# Computed density of states near the Fermi level and net spin moment per atom for films with (110) faces

We calculated the density of states near the Fermi level and net spin moment per atom of 10 films with (110) faces with LDA, using FLEUR, and collected the results in this table. The crystal structures were relaxed with PBEsol before these calculations.

```
crystal         crystal structure                     film  DOS within 0.2 eV of the Fermi level (states/eV per atom)  net moment per atom (μB)
MnZn(110)               CsCl type                    6.2 Å                                                        0.9                     1.576
Fe5Ru2(110)                     –  14 Å, Ru at the surface                                                        1.2                     1.545
MnFe(110)               CsCl type                    5.9 Å                                                        1.7                     1.457
MnAlNi2(110)                    –   8 Å, Mn at the surface                                                        0.6                     1.005
FeNi4Pt(110)                    –   8 Å, Fe at the surface                                                        1.2                     0.970
Ni4PdPt(110)                    –   8 Å, Pd at the surface                                                        1.8                     0.527
Al5Fe2Ni7(110)                  –  14 Å, Fe at the surface                                                        0.7                     0.491
Al2CoCu(110)               P4/mmm                   10.1 Å                                                        0.6                     0.000
RaMo2(110)                      –  11 Å, Mo at the surface                                                        7.3                     0.000
V2MnFe(110)                P4/mmm                    4.0 Å                                                        1.1                     0.000
```

The net spin moment per atom doesn't follow the density of states near the Fermi level in any obvious pattern across this table.